**Density and mean nearest-neighbour distance of crystals that contain tin**

Listed below are density and mean nearest-neighbour distance of 12 crystals that contain tin. All values were calculated with LAK using VASP.

| crystal | density (g/cm³) | mean nearest-neighbour distance (Å) |
|---|---|---|
| SnSiO4 (I-4) | 3.26 | 1.674 |
| CsRbSn2Br6 (P4/mmm) | 3.81 | 3.167 |
| Si5Sn7 (P3m1) | 4.50 | 2.619 |
| SiSn (NiAs type) | 5.23 | 2.858 |
| CaSnO3 (cubic perovskite) | 5.24 | 2.183 |
| KLaTiSnO6 (F-43m) | 5.68 | 2.144 |
| Si3Sn2Pb3 (P3m1) | 5.90 | 2.718 |
| SrSnO3 (R-3c) | 6.26 | 2.161 |
| ZnSnN2 (Pna2_1) | 6.31 | 2.076 |
| Ba2TiSnO6 (Pmm2) | 6.41 | 2.159 |
| HfSi2SnO8 (Immm) | 6.61 | 1.842 |
| Pt7Sn (Fm-3m) | 18.63 | 2.860 |

Across these crystals, mean nearest-neighbour distance and density appear unrelated.